The density of states near the Fermi level and maximum shift of a host atom of point defects in crystals that contain antimony

Calculations with PBEsol in VASP 6.6.1 give the density of states near the Fermi level and maximum shift of a host atom of the 7 point defects in crystals that contain antimony listed below.

```
crystal,crystal structure,defect,DOS within 0.4 eV of the Fermi level (states/eV per atom),max. shift of a host atom (Å)
Ru3Sb,Cu3Au type,"Ru-on-Sb antisite, cell of 32 atoms",1.34,0.09
InNi2CuSb,P3m1,"C interstitial, cell of 31 atoms",0.35,0.92
GeSb2Te4,R-3m,"Te vacancy (next to 3 Ge and 3 Te), cell of 27 atoms",0.52,0.14
Li4Ag2BiSb,P4/nmm,"Bi-on-Sb antisite, cell of 32 atoms",0.17,0.08
GaInSbN,R3m,"In-on-Ga antisite, cell of 28 atoms",0.25,0.18
NiSbS,P2_13,"Sb-on-S antisite, cell of 24 atoms",0.42,0.16
In7Au4Sb,Amm2,"In vacancy (site 2 of 5), cell of 23 atoms",0.36,0.14
```

No clear connection between the density of states near the Fermi level and the maximum shift of a host atom appears among these crystals. Of all entries, the Ru-on-Sb antisite in Ru3Sb shows the highest density of states near the Fermi level and the Bi-on-Sb antisite in Li4Ag2BiSb the lowest density of states near the Fermi level.